Here are mean nearest-neighbour distances for 7 crystals that contain tin. The calculations used MACE-MPA-0 and were carried out in MACE. The mean atomic mass is derived from the formula, not from the calculations.

```
crystal    structure  mean nearest-neighbour distance (Å)  mean atomic mass (u)
SnPb2TeS2       Immm                                3.008                   121
SiSn        wurtzite                                2.608                    73
ZrHf2SnO8       Pmm2                                2.065                    58
Ti2FeSnC      P4/mmm                                2.187                    56
BaNb2SnO6     P4/mmm                                2.234                    54
MgSnO2          Ama2                                2.035                    44
Mg2GeSnO6       C2/m                                2.005                    34
```

The mean nearest-neighbour distance ranges from 2.005 Å for Mg2GeSnO6 to 3.008 Å for SnPb2TeS2. A higher mean atomic mass tends to go with a larger mean nearest-neighbour distance. ZrHf2SnO8 and BaNb2SnO6 run against this tendency. The mean atomic mass of ZrHf2SnO8 is higher, at 58 u against 54 u. Yet its mean nearest-neighbour distance is smaller, at 2.065 Å against 2.234 Å.